Below are 10 zinc vacancies with their outward shift of the neighbours, maximum shift of a host atom and defect formation energy, each calculated with MACE-MPA-0 using MACE 0.3.16.

| crystal | crystal structure | defect | mean outward shift of neighbours (Å) | max. shift of a host atom (Å) | defect formation energy (eV) |
|---|---|---|---|---|---|
| ZnS | zinc blende | Zn vacancy, cell of 31 atoms | -0.1 | 0.088 | 3.6 |
| ZnPb | CsCl type | Zn vacancy, cell of 31 atoms | 0.0 | 0.025 | 0.1 |
| VZn3 | Cu3Au type | Zn vacancy, cell of 31 atoms | 0.0 | 0.044 | 1.5 |
| HfZn2 | cubic Laves | Zn vacancy, cell of 23 atoms | -0.1 | 0.108 | 1.8 |
| Mg2ZnCdO4 | P3m1 | Zn vacancy, cell of 31 atoms | 0.2 | 0.362 | 4.7 |
| MgZnO2 | R-3m | Zn vacancy, cell of 27 atoms | 0.1 | 0.137 | 3.6 |
| Zn5Cd2O7 | R3m | Zn vacancy (site 2 of 5), cell of 41 atoms | 0.3 | 0.366 | 5.1 |
| Mg3Zn4O7 | R3m | Zn vacancy (site 1 of 4), cell of 41 atoms | 0.2 | 0.345 | 4.7 |
| MgZn2Te3 | Pmm2 | Zn vacancy (site 2 of 3), cell of 23 atoms | -0.1 | 0.184 | 2.0 |
| ZnGeN2 | R-3m | Zn vacancy, cell of 27 atoms | 0.1 | 0.135 | 0.1 |

As a rule, the defect formation energy is higher where the maximum shift of a host atom is larger, with some exceptions. Compare the Zn vacancy in ZnGeN2 and the Zn vacancy in ZnS. The maximum shift of a host atom is larger for the Zn vacancy in ZnGeN2 (0.135 Å against 0.088 Å), but the defect formation energy of the Zn vacancy in ZnGeN2 is lower (0.1 eV against 3.6 eV), contrary to the trend. Averaged over the 4 crystals that contain oxygen, the maximum shift of a host atom is 0.302 Å. For the rest of the table it is 0.097 Å.

The defect energies are for neutral defects, with atoms exchanged with the pure elements.